Maximum zone-centre phonon frequency without LO shift and minimum optical phonon frequency computed for crystals of four elements

The table below lists the maximum zone-centre phonon frequency without LO shift and minimum optical phonon frequency of 10 crystals of four elements, calculated with PBEsol in the unnamed plane-wave code.

| crystal | structure | max. phonon at Γ, no LO shift (cm⁻¹) | min. optical phonon at Γ (cm⁻¹) |
|---|---|---|---|
| Zr2Cr2ReW | C2/m | 333.18 | 132 |
| InTlPN | R3m | 431.02 | 41 |
| Pd2Ru2SiGe | P-6m2 | 320.20 | -62 |
| Hf2TiNbSi4 | Pmmm | 370.45 | 59 |
| ZrTiPb2O6 | Fm-3m | 820.45 | -142 |
| Cu2HgGeS4 | I-42m | 367.17 | 45 |
| CdHgTeS | R3m | 256.82 | 23 |
| HfTi2RuN4 | P4mm | 635.06 | -100 |
| LaZrNO2 | Pmma | 883.20 | -238 |
| Sc2AlInO6 | P-6m2 | 773.22 | -130 |

The highest minimum optical phonon frequency in the table belongs to Zr2Cr2ReW, with 132 cm⁻¹. The lowest belongs to LaZrNO2, with -238 cm⁻¹. In general, the higher the minimum optical phonon frequency, the lower the maximum zone-centre phonon frequency without LO shift, although the trend is not strict. Compare Hf2TiNbSi4 and Pd2Ru2SiGe: the minimum optical phonon frequency is 59 cm⁻¹ for Hf2TiNbSi4 and -62 cm⁻¹ for Pd2Ru2SiGe, so Hf2TiNbSi4 has the higher minimum optical phonon frequency. Its maximum zone-centre phonon frequency without LO shift, however, is higher: 370.45 cm⁻¹ against 320.20 cm⁻¹. Averaged over the 3 crystals that contain oxygen, the minimum optical phonon frequency is -170 cm⁻¹, compared with 20 cm⁻¹ for the remaining crystals.

A phonon frequency reported as negative in the table is an imaginary frequency. We conclude that the structure cannot be stable in the form considered.